The table below lists the density and mean nearest-neighbour distance of 17 crystals that contain tantalum, calculated with r2SCAN in GPAW 26.7.0. Unlike the other columns, the mean atomic mass was not calculated but taken from the formula. Keep in mind that these calculations say nothing about whether each crystal can actually be made. Some of them are known only on paper.

<table>
<tr><th>crystal</th><th>mean atomic mass (u)</th><th>density (g/cm³)</th><th>mean nearest-neighbour distance (Å)</th></tr>
<tr><td>TaCu3As2I2 (Cmm2)</td><td>96.9</td><td>6.304</td><td>2.4670</td></tr>
<tr><td>TiTa2NbSi8 (Pmm2)</td><td>60.6</td><td>6.805</td><td>2.5124</td></tr>
<tr><td>K3TaBi2O9 (P4/mmm)</td><td>57.3</td><td>6.862</td><td>2.2015</td></tr>
<tr><td>Ba3Ti2TaO9 (P4/mmm)</td><td>55.5</td><td>6.954</td><td>2.1577</td></tr>
<tr><td>BaTaPO2 (P4/mmm)</td><td>76.3</td><td>7.330</td><td>2.3397</td></tr>
<tr><td>HfTiTa2Si8 (Cm)</td><td>67.7</td><td>7.451</td><td>2.5132</td></tr>
<tr><td>Ta2O5 (Cm)</td><td>63.1</td><td>8.194</td><td>1.9356</td></tr>
<tr><td>TiTa (CsCl type)</td><td>114.4</td><td>10.900</td><td>2.8290</td></tr>
<tr><td>TaNbN2 (Cm)</td><td>75.5</td><td>11.588</td><td>2.2091</td></tr>
<tr><td>TaNbN2 (Pmma)</td><td>75.5</td><td>11.811</td><td>2.2053</td></tr>
<tr><td>TaV (Cmmm)</td><td>115.9</td><td>12.045</td><td>2.7001</td></tr>
<tr><td>TaNb (CsCl type)</td><td>136.9</td><td>12.581</td><td>2.8634</td></tr>
<tr><td>Ta8NbWC10 (P2/m)</td><td>92.2</td><td>13.868</td><td>2.2184</td></tr>
<tr><td>Ta2CuRu (P4/mmm)</td><td>131.6</td><td>14.238</td><td>2.7092</td></tr>
<tr><td>Ta3V (Cmmm)</td><td>148.4</td><td>14.431</td><td>2.7127</td></tr>
<tr><td>Ta6SiGe (Pm-3)</td><td>148.3</td><td>14.611</td><td>2.6224</td></tr>
<tr><td>TaRu3W4 (P4/mmm)</td><td>152.4</td><td>16.460</td><td>2.7184</td></tr>
</table>

Crystals with a higher mean atomic mass mostly have a higher density as well. Compare TaCu3As2I2 and Ta2O5: the mean atomic mass is higher for TaCu3As2I2 (96.9 u, against 63.1 u), but the density is lower (6.304 g/cm³, against 8.194 g/cm³). With a volume per atom of 25.527 Å³ against 12.794 Å³ for Ta2O5, the atoms of TaCu3As2I2 are spread over more space, and that is why TaCu3As2I2 has the lower density even though its atoms are heavier. The density ranges from 6.304 g/cm³ for TaCu3As2I2 to 16.460 g/cm³ for TaRu3W4. For the 4 crystals that contain oxygen, the average density is 7.335 g/cm³. For all the others it is 11.776 g/cm³.